# Formation energy and bulk modulus across crystals with the fluorite structure

CP2K 2026.2 calculations with PBE give the formation energy and bulk modulus of the 7 crystals with the fluorite structure listed here.

| crystal | formation energy (eV/atom) | bulk modulus (GPa) |
|---|---|---|
| HfO2 | −3.537 | 254.72 |
| ZrO2 | −3.382 | 238.51 |
| TiO2 | −2.759 | 251.82 |
| LuH2 | −0.689 | 94.52 |
| PtSn2 | −0.373 | 88.12 |
| FeSi2 | −0.194 | 172.02 |
| NiCu2 | 0.447 | 112.04 |

A higher bulk modulus tends to go with a lower formation energy. The trend does not hold for FeSi2 and LuH2: with a higher bulk modulus (172.02 GPa against 94.52 GPa), FeSi2 has a higher formation energy (−0.194 eV/atom against −0.689 eV/atom). Likewise, the higher bulk modulus of NiCu2 relative to PtSn2 (112.04 GPa vs. 88.12 GPa) coincides with a higher formation energy (0.447 eV/atom vs. −0.373 eV/atom). The bulk modulus ranges from 88.12 GPa for PtSn2 to 254.72 GPa for HfO2. The bulk modulus is not monotonic down the group (TiO2 251.82 GPa, ZrO2 238.51 GPa, HfO2 254.72 GPa).